We calculated the minimum direct gaps of 6 crystals of space group Pnma with HSE06@PBE. The calculations used GPAW. The table gives the results. Before these calculations, all structures had been relaxed with rVV10. Unlike the other columns, the mean atomic mass needs no calculation. The formula gives it.

| crystal | minimum direct gap (eV) | mean atomic mass (u) |
|---|---|---|
| GeS | 2.00 | 52.34 |
| SnS | 1.53 | 75.38 |
| SnSe | 1.25 | 98.84 |
| Sb2Se3 | 1.29 | 96.09 |
| SnSO4 | 5.17 | 35.79 |
| MoO3 | 4.33 | 35.99 |

The minimum direct gap ranges from 1.25 eV for SnSe to 5.17 eV for SnSO4. Ranking the crystals by minimum direct gap reverses their ranking by mean atomic mass. There is no exception.